## Shear modulus and density in crystals that contain tin

Values of shear modulus and density are given for 9 crystals that contain tin. All were obtained from SevenNet-l3i5 calculations performed with SevenNet.

| crystal | shear modulus (GPa) | density (g/cm³) |
|---|---|---|
| CuAgAu2Sn4 (P2/m) | 16 | 9.5 |
| Co3Ni3Sn4Te3S (Cm) | 23 | 7.8 |
| Zr2HfSnO8 (P-1) | 85 | 6.5 |
| SiGeSnN4 (I2_12_12_1) | 78 | 5.4 |
| SrSnF4 (R-3m) | 27 | 4.6 |
| Mg2SnPI3 (P4/mmm) | 25 | 4.6 |
| Si3SnC2 (P321) | 52 | 4.2 |
| HfSi2SnO8 (P-4) | 9 | 3.2 |
| Ca6SiSnO2 (Fm-3m) | 35 | 3.2 |

The shear modulus ranges from 9 GPa for HfSi2SnO8 to 85 GPa for Zr2HfSnO8. No clear relation between the density and the shear modulus is apparent in the table.